Formation energy, elastic constant C33 and transverse speed of sound for a set of crystals that contain gallium

Here we compare 10 crystals that contain gallium. For each one the table gives the formation energy, elastic constant C33 and transverse speed of sound. The values come from PBE calculations in GPAW 26.7.0.

```
crystal   structure  formation energy (eV/atom)  C33 (GPa)  transverse speed of sound (km/s)
GaTlTe2      I4/mcm                     -0.3683      58.18                              1.31
Ga2InBi3      I-4m2                     -0.0019      49.20                              1.55
BaAlGa        P-6m2                     -0.3424      60.23                              2.40
Ga2Co        P4/mmm                     -0.2213     234.17                              2.73
AlGa2As3       P3m1                     -0.3930     131.63                              2.96
Ga2CoRu      P4/mmm                     -0.2728     292.05                              3.02
GaAlAs2         R3m                     -0.4145     132.27                              3.04
Ga2AsP          R3m                     -0.3719     145.08                              3.13
AlGaBAs3       P3m1                     -0.0846     183.32                              3.26
VGaC2        P6_3mc                      0.4152     283.23                              3.46
```

The transverse speed of sound of VGaC2 is 3.46 km/s. This is the highest value here. The lowest value belongs to GaTlTe2, at 1.31 km/s. Crystals with a higher elastic constant C33 mostly have a higher transverse speed of sound as well. GaAlAs2 has an elastic constant C33 of 132.27 GPa and a transverse speed of sound of 3.04 km/s. Ga2Co has a higher elastic constant C33, 234.17 GPa. Its transverse speed of sound, 2.73 km/s, is nonetheless lower. This pair goes against the trend. We see the same break with Ga2CoRu and AlGaBAs3. For Ga2CoRu, the elastic constant C33 is 292.05 GPa and the transverse speed of sound is 3.02 km/s. For AlGaBAs3, the elastic constant C33 is 183.32 GPa and the transverse speed of sound is 3.26 km/s. So Ga2CoRu has the higher elastic constant C33, yet its transverse speed of sound is lower. The mean transverse speed of sound is 3.10 km/s for the 4 crystals that contain arsenic and 2.41 km/s for all others.